## Crystals of two elements: band gap and mean nearest-neighbour distance

The following table holds calculated values. It gives the band gap and mean nearest-neighbour distance for 10 crystals of two elements. The calculations used PBE+U in Quantum ESPRESSO 7.5.

| crystal | band gap (eV) | mean nearest-neighbour distance (Å) |
|---|---|---|
| CdSe (zinc blende) | 0.46 | 2.6855 |
| ZnO (rock salt) | 1.08 | 2.1680 |
| ZnO (wurtzite) | 1.12 | 2.0022 |
| ZnSe (zinc blende) | 1.21 | 2.4870 |
| ZnO (zinc blende) | 1.01 | 2.0054 |
| TiO2 (I4_1/amd) | 2.37 | 1.9529 |
| HgSe (zinc blende) | 0.00 | 2.7136 |
| TiO2 (rutile) | 2.06 | 1.9659 |
| TiO2 (P6_222) | 3.56 | 1.8258 |
| TiO2 (P3_121) | 3.56 | 1.8258 |

Crystals with a larger mean nearest-neighbour distance mostly have a smaller band gap. Compare ZnSe with ZnO (zinc blende). The mean nearest-neighbour distance is larger for ZnSe (2.4870 Å against 2.0054 Å). The band gap is larger for ZnSe (1.21 eV against 1.01 eV). This runs against the tendency. In the series ZnSe 2.4870 Å, CdSe 2.6855 Å, HgSe 2.7136 Å, one element is replaced by the next one down its group. The mean nearest-neighbour distance increases with each step.